Substitution energy, change in volume per atom and density of states near the Fermi level of scandium-doped crystals

This table holds calculated substitution energy, change in volume per atom and density of states near the Fermi level for 7 scandium-doped crystals. The method is r2SCAN, the unnamed program.

```
crystal     crystal structure                      defect  substitution energy (eV)  change in volume (%)  DOS within 0.4 eV of the Fermi level (states/eV per atom)
YB2C2                  P4/mbm  Sc-doped, cell of 40 atoms                     0.557                 -1.24                                                       0.17
TiSi                     Cmmm  Sc-doped, cell of 32 atoms                     0.300                  1.15                                                       0.55
Ba2AlOsO6               Fm-3m  Sc-doped, cell of 30 atoms                     0.254                 -1.34                                                       0.16
Ti4Si3Ge                 Fmmm  Sc-doped, cell of 32 atoms                     0.183                  1.24                                                       0.56
HfAl2                P6_3/mmc  Sc-doped, cell of 36 atoms                     0.056                  0.36                                                       0.34
Hf2Ta2NbC5                R3m  Sc-doped, cell of 30 atoms                    -0.757                  0.59                                                       0.23
TaC                 rock salt  Sc-doped, cell of 54 atoms                    -1.289                  0.24                                                       0.28
```

In most cases, the crystals with the higher density of states near the Fermi level also have the larger change in volume per atom. Compare Sc-doped HfAl2 with Sc-doped Hf2Ta2NbC5: density of states near the Fermi level 0.34 states/eV per atom against 0.23 states/eV per atom, change in volume per atom 0.36 % against 0.59 %. The density of states near the Fermi level of Sc-doped HfAl2 is higher, and still its change in volume per atom is smaller. Averaged over the 3 crystals that contain carbon, the density of states near the Fermi level is 0.23 states/eV per atom, against 0.40 states/eV per atom for the others. The density of states near the Fermi level ranges from 0.16 states/eV per atom for Sc-doped Ba2AlOsO6 to 0.56 states/eV per atom for Sc-doped Ti4Si3Ge. All defects are neutral. Their energies assume that atoms are exchanged with the pure elements.